This entry collects the mean nearest-neighbour distance, density of states near the Fermi level and work function of 10 films that contain indium. The values are results of PBE calculations performed with Quantum ESPRESSO 7.5.

| crystal | crystal structure | film | mean nearest-neighbour distance (Å) | DOS within 0.2 eV of the Fermi level (states/eV per atom) | work function (eV) |
|---|---|---|---|---|---|
| LiInO(110) | P4/mmm | 6.4 Å | 2.13 | 0.187 | 3.809 |
| InNi2Sb(100) | Pmn2_1 | 3.8 Å | 2.44 | 1.020 | 4.251 |
| GaInP2(11-20) | R-3m | 7.6 Å | 2.46 | 0.286 | 4.844 |
| In3NiAg(11-20) | P3m1 | 4.6 Å | 2.71 | 0.592 | 4.120 |
| In2Ir(010) | Fddd | 10.0 Å | 2.72 | 0.582 | 4.252 |
| GaInSe2(110) | P4/mmm | 11.5 Å | 2.81 | 0.401 | 4.563 |
| In2Ag(10-11) | P-3m1 | 8.1 Å | 2.86 | 0.337 | 3.944 |
| InSb(010) | Pmmn | 15.2 Å | 2.97 | 0.544 | 4.256 |
| InTe(001) | rock salt | 6.3 Å | 3.05 | 0.389 | 4.345 |
| Ba2InBi(110) | Amm2 | 3.6 Å | 3.29 | 0.842 | 2.494 |

At the upper end of the range in mean nearest-neighbour distance stands Ba2InBi(110), with 3.29 Å. At the lower end stands LiInO(110), with 2.13 Å. No clear relation between the mean nearest-neighbour distance and the density of states near the Fermi level can be discerned in this table. With respect to mean nearest-neighbour distance, InNi2Sb(100) and GaInP2(11-20) are almost alike, at 2.44 Å and 2.46 Å. With respect to density of states near the Fermi level, they are not: 1.020 states/eV per atom against 0.286 states/eV per atom.